The table below lists volume per atom and density for 11 crystals with the fcc structure. All values were calculated with PET-MAD-S 1.6 in UPET.

```
crystal	volume per atom (Å³)	density (g/cm³)
Pb	31.3	11.0
Pt	15.4	21.0
Ac	45.5	8.3
Sn	27.2	7.3
Ir	14.3	22.3
Sb	27.1	7.5
In	26.0	7.3
La	36.2	6.4
Ta	18.6	16.1
Nb	18.9	8.2
Mo	16.0	10.0
```

Ac has the largest volume per atom in the table, at 45.5 Å³. Ir has the smallest, at 14.3 Å³. Sorting by volume per atom roughly reverses the order by density. A larger volume per atom mostly means a lower density. An exception: Ac has a larger volume per atom than In (45.5 Å³, 26.0 Å³), but a higher density (8.3 g/cm³, 7.3 g/cm³).